The 17 crystals of three elements in the table below were treated with PBE+D4 in CP2K, and their calculated elastic constant C12 and longitudinal speed of sound are listed.

| crystal | C12 (GPa) | longitudinal speed of sound (km/s) |
|---|---|---|
| GaBP2 (R3m) | 45.08 | 7.616 |
| Al3AsP2 (I-4m2) | 32.75 | 7.112 |
| Al2AsP (R3m) | 50.18 | 6.742 |
| GaInN2 (P3m1) | 101.33 | 6.094 |
| Li4SeS (R-3m) | 18.35 | 5.809 |
| Al2SbP (P-4m2) | 26.69 | 5.787 |
| Al3SbAs2 (I-4m2) | 26.02 | 5.389 |
| Al2SbAs (P3m1) | 40.77 | 5.136 |
| BaLiH3 (cubic perovskite) | 12.85 | 4.899 |
| Zn2SeS (P-4m2) | 33.88 | 4.820 |
| In3AsP2 (I-4m2) | 28.28 | 4.485 |
| Al4BiSb3 (P-4m2) | 20.65 | 4.371 |
| KBiO2 (R-3m) | 47.53 | 4.320 |
| BaLiCl3 (cubic perovskite) | 21.08 | 4.272 |
| In3SbP2 (P3m1) | 38.12 | 4.126 |
| ZnHgS2 (P-4m2) | 37.70 | 3.944 |
| La2Se2S (P-6m2) | 69.01 | 3.782 |

Within this set, the elastic constant C12 does not vary with the longitudinal speed of sound in any systematic way. Averaged over the 3 crystals that contain lithium, the elastic constant C12 is 17.43 GPa. For the other crystals the mean is 42.71 GPa.